**Band gaps, computed for crystals that contain germanium**

Values of band gaps for 11 crystals that contain germanium are given below. They were computed with GPAW 26.7.0 using PBEsol. All structures had been relaxed beforehand using LDA. The column for mean atomic mass is computed from the formula alone.

```
crystal	mean atomic mass (u)	band gap (eV)
GeO2 (P6_222)	34.9	3.42
SiGeO4 (Cmmm)	27.5	3.34
SiGeO4 (I4_1md)	27.5	3.08
Ge2N2O (Cmc2_1)	37.9	3.06
HfGeSn2O8 (Cmm2)	51.4	2.02
Zr2GeO6 (Immm)	39.0	0.80
GeSn6C5 (P3m1)	70.4	0.00
GeBiSbTe4 (I-4m2)	130.5	0.00
Ta3SiGe2 (P-3m1)	119.4	0.00
ScGeSbTe4 (I-4m2)	107.1	0.00
Al2PdGe2 (P-3m1)	61.1	0.00
```

The data show a general tendency for mean atomic mass to fall as band gap rises. GeO2 and SiGeO4 (I4_1md) do not follow this tendency. The band gap of GeO2 is larger (3.42 eV vs. 3.08 eV), yet its mean atomic mass is higher than that of SiGeO4 (I4_1md) (34.9 u vs. 27.5 u). Crystals that contain oxygen (6 entries) have a mean band gap of 2.62 eV, the others one of 0.00 eV.